Calculated change in volume per atom, substitution energy and distance to the site's neighbours for tungsten-doped crystals

We calculated the change in volume per atom, substitution energy and distance to the site's neighbours of 8 tungsten-doped crystals with MACE-MPA-0. The calculations were run in MACE, and the results are collected in the table below.

```
crystal	crystal structure	defect	change in volume (%)	substitution energy (eV)	mean distance to neighbours (Å)
GaMo2C	P6_3/mmc	W-doped, cell of 32 atoms	-0.10	0.391	2.10
TaN	WC type	W-doped, −2.4% biaxial strain in the (0001) plane, cell of 36 atoms	-0.10	1.269	2.19
CrB	Cmcm	W-doped, cell of 24 atoms	2.41	0.749	2.25
Ti2MoSi2	P4/mbm	W-doped, cell of 30 atoms	-0.01	0.216	2.57
TiSi2	Cmcm	W-doped, cell of 30 atoms	-0.96	1.397	2.66
TiAl4Mo	C2/m	W-doped, cell of 24 atoms	-0.43	0.527	2.81
ScTaMo4	F-43m	W-doped, cell of 24 atoms	-0.58	1.009	3.12
NaSn5	P-42_1m	W-doped, cell of 24 atoms	-3.26	3.724	3.65
```

The change in volume per atom and the distance to the site's neighbours tend to run in opposite directions here. Where the change in volume per atom is larger, the distance to the site's neighbours is mostly smaller. W-doped CrB and W-doped GaMo2C show an exception. The change in volume per atom is larger for W-doped CrB (2.41 %, against -0.10 % for W-doped GaMo2C), yet the distance to the site's neighbours of W-doped CrB is larger: 2.25 Å against 2.10 Å. Of the crystals listed, W-doped CrB has the largest change in volume per atom, at 2.41 %, and W-doped NaSn5 has the smallest change in volume per atom, at -3.26 %. The defects are neutral, and their energies are for atoms exchanged with the pure elements.